### Calculated maximum atomic spin moment, degree of spin polarisation near the Fermi level and density of states near the Fermi level for crystals of space group I4/mmm that contain iron

We consider 10 crystals of space group I4/mmm that contain iron. Their maximum atomic spin moment, degree of spin polarisation near the Fermi level and density of states near the Fermi level were computed in FLEUR MaX-R8.1 at the WC level and are listed below. The geometries were not relaxed with the same method. They had been relaxed with PBEsol in advance.

| crystal | max. spin moment of an atom (μB) | degree of spin polarisation (%) | DOS within 0.2 eV of the Fermi level (states/eV per atom) |
|---|---|---|---|
| Al3Fe2 | 0.08 | 13.70 | 0.93 |
| Fe2Co | 1.89 | 39.54 | 1.72 |
| Fe2Ni | 2.38 | 6.49 | 0.81 |
| SrFe2Bi2 | 2.43 | 6.34 | 0.53 |
| Fe2CoNi | 2.47 | 14.81 | 1.25 |
| FeNi2 | 2.53 | 48.85 | 0.82 |
| Fe4Co | 2.57 | 24.22 | 0.78 |
| Fe2CoPt | 2.64 | 28.53 | 1.11 |
| Fe2CoPd | 2.70 | 58.24 | 0.93 |
| Fe2Pd | 2.70 | 58.75 | 0.81 |

On the whole, the degree of spin polarisation near the Fermi level is higher where the maximum atomic spin moment is larger. This is a tendency, not a law. Not every pair follows this. Fe2CoNi has a maximum atomic spin moment of 2.47 μB, and Fe2Co one of 1.89 μB. The degree of spin polarisation near the Fermi level of Fe2CoNi is lower, however, at 14.81 % compared with 39.54 %. The same holds for SrFe2Bi2 and Al3Fe2. The maximum atomic spin moment of SrFe2Bi2 is 2.43 μB, and that of Al3Fe2 is 0.08 μB. Thus SrFe2Bi2 has the larger maximum atomic spin moment. Its degree of spin polarisation near the Fermi level of 6.34 % is nevertheless lower than the 13.70 % of Al3Fe2. In maximum atomic spin moment, FeNi2 and Fe4Co are nearly alike, at 2.53 μB and 2.57 μB. In degree of spin polarisation near the Fermi level they differ clearly, at 48.85 % and 24.22 %. The degree of spin polarisation near the Fermi level spans a range from 6.34 % for SrFe2Bi2 to 58.75 % for Fe2Pd. In the series Fe2CoNi 14.81 %, Fe2CoPd 58.24 %, Fe2CoPt 28.53 %, one element is replaced by the next one down its group. The degree of spin polarisation near the Fermi level neither rises nor falls all the way.